Results for crystals that contain nitrogen: minimum direct gaps

The table lists the minimum direct gaps of 8 crystals that contain nitrogen, calculated with PBEsol+D3(BJ) in GPAW 26.7.0. All structures had first been relaxed with r2SCAN+D3(BJ). The mean atomic mass needed no calculation beyond the formula.

<table>
<tr><th>crystal</th><th>structure</th><th>mean atomic mass (u)</th><th>minimum direct gap (eV)</th></tr>
<tr><td>B2PN</td><td>Amm2</td><td>17</td><td>1.137</td></tr>
<tr><td>H13C14S2N2</td><td>P-1</td><td>9</td><td>0.840</td></tr>
<tr><td>GaN5O14</td><td>I-4</td><td>18</td><td>1.321</td></tr>
<tr><td>H4CSN2</td><td>Pnma</td><td>10</td><td>3.277</td></tr>
<tr><td>GaB4As2N3</td><td>Cm</td><td>30</td><td>1.412</td></tr>
<tr><td>SiCN2</td><td>Pmn2_1</td><td>17</td><td>2.303</td></tr>
<tr><td>AlB4P2N3</td><td>Cm</td><td>17</td><td>1.589</td></tr>
<tr><td>AlB5N6</td><td>P-62m</td><td>14</td><td>3.780</td></tr>
</table>

AlB5N6 had the largest minimum direct gap, 3.780 eV, and H13C14S2N2 the smallest, 0.840 eV. No clear relation between mean atomic mass and minimum direct gap showed up in this table.